## The work function and density of states near the Fermi level of films with (10-10) faces that contain palladium

For 12 films with (10-10) faces that contain palladium I calculated the work function and density of states near the Fermi level with LDA, using VASP 6.6.1, and the following table sets out the results. The geometries used here come from an earlier relaxation with PBEsol, which is a different method.

```
crystal              crystal structure                     film  work function (eV)  DOS within 0.2 eV of the Fermi level (states/eV per atom)
PdRu(10-10)                          –   9 Å, Ru at the surface                5.62                                                      1.857
CoPd(10-10)                          –   9 Å, Co at the surface                5.25                                                      1.679
Pd(10-10)                            –   9 Å, Pd at the surface                5.59                                                      1.673
PdPt(10-10)                          –   9 Å, Pt at the surface                6.01                                                      1.518
FePd(10-10)                  NiAs type                    9.3 Å                5.15                                                      0.873
Pd3PtTe2Se2(10-10)                   –   7 Å, Se at the surface                5.45                                                      0.666
MnPdTe2(10-10)                   P-3m1                   14.3 Å                4.99                                                      0.606
PdSe(10-10)                  NiAs type                    9.9 Å                5.45                                                      0.566
Mn5Pd3Pt2Ge5(10-10)                  –  10 Å, Pt at the surface                5.03                                                      0.563
MnPdGe(10-10)                        –  10 Å, Pd at the surface                4.83                                                      0.527
Pd3PtTe4(10-10)                      –   7 Å, Te at the surface                4.89                                                      0.493
PdPt2Sn6(10-10)                  P-3m1                   11.8 Å                4.62                                                      0.480
```

Of the crystals in the table, PdPt(10-10) has the largest work function (6.01 eV) and PdPt2Sn6(10-10) the smallest (4.62 eV). As a rough rule, the higher the density of states near the Fermi level, the larger the work function, with some exceptions. I would point to FePd(10-10) and PdSe(10-10) as a case that goes against this. Although FePd(10-10) has the higher density of states near the Fermi level (0.873 states/eV per atom, compared with 0.566 states/eV per atom), its work function (5.15 eV) is smaller than that of PdSe(10-10) (5.45 eV).